Table: elastic constant C44, shear modulus and longitudinal speed of sound of crystals of three elements

The table below lists 9 crystals of three elements with their elastic constant C44, shear modulus and longitudinal speed of sound. All values were calculated with MACE-MPA-0 in MACE.

```
crystal   structure  C44 (GPa)  shear modulus (GPa)  longitudinal speed of sound (km/s)
VSi3C4         P3m1      77.86               103.89                                 9.8
Cr6SiAs        Pm-3     116.25               122.86                                 7.2
ScGaO3           R3      49.96                72.06                                 7.1
CaScSi       P4/nmm      32.06                29.18                                 5.7
MnCo6Pt       Fm-3m     132.02                96.99                                 5.3
Fe2Co2Pd        R3m      44.47                56.91                                 5.3
FePd3Pt4      P-4m2      96.99                73.31                                 4.5
Pb5SeS4        R-3m      35.25                24.14                                 3.3
GePb2C        P-4m2      23.17                17.26                                 3.1
```

MnCo6Pt has the highest elastic constant C44 of all entries (132.02 GPa), while GePb2C has the lowest (23.17 GPa). On the whole, a higher shear modulus tends to come with a higher elastic constant C44. An exception: VSi3C4 has a shear modulus of 103.89 GPa and MnCo6Pt one of 96.99 GPa, so the shear modulus of VSi3C4 is higher. Even so, the elastic constant C44 of VSi3C4 (77.86 GPa) is lower than that of MnCo6Pt (132.02 GPa). A similar shear modulus does not guarantee a similar elastic constant C44. ScGaO3 and FePd3Pt4 have 72.06 GPa and 73.31 GPa, but 49.96 GPa and 96.99 GPa.